**Crystals that contain boron: formation energy, volume per atom and net spin moment per atom**

Each row holds one of 11 crystals that contain boron. The columns give the formation energy, volume per atom and net spin moment per atom, calculated with PBE in VASP 6.6.1.

| crystal | formation energy (eV/atom) | volume per atom (Å³) | net moment per atom (μB) |
|---|---|---|---|
| Lu2MnAg5B2 (P4/mbm) | 0.20 | 16.6 | 0.377 |
| Ca4Fe3B2C3 (C2/m) | 0.11 | 16.9 | 0.477 |
| Li2Co3CuB (Fd-3m) | 0.07 | 10.3 | 0.363 |
| Ta7Mn6B2C6 (P6/m) | -0.07 | 11.3 | 0.000 |
| Y2MnB2C2 (Ibam) | -0.10 | 14.5 | 0.002 |
| Fe4NiB2As (I4/mcm) | -0.22 | 10.0 | 0.823 |
| Fe5GeB2 (I4/mcm) | -0.24 | 10.2 | 1.130 |
| Zn6NiIr5B3 (Cmcm) | -0.26 | 12.7 | 0.000 |
| Fe3MoB3 (Cmcm) | -0.30 | 9.2 | 0.709 |
| Ta3FeB8 (P6/mmm) | -0.53 | 8.7 | 0.000 |
| ScFeB4 (Pbam) | -0.67 | 8.6 | 0.000 |

The volume per atom ranges from 8.6 Å³ for ScFeB4 to 16.9 Å³ for Ca4Fe3B2C3. Crystals with a higher formation energy mostly have a larger volume per atom as well. This is a tendency, and exceptions occur. Li2Co3CuB and Y2MnB2C2 go against this tendency. Li2Co3CuB has the higher formation energy of the two (0.07 eV/atom against -0.10 eV/atom). Yet its volume per atom is smaller (10.3 Å³ against 14.5 Å³). A mean volume per atom of 14.2 Å³ holds for the 3 crystals that contain carbon. The remaining crystals give a mean of 10.8 Å³.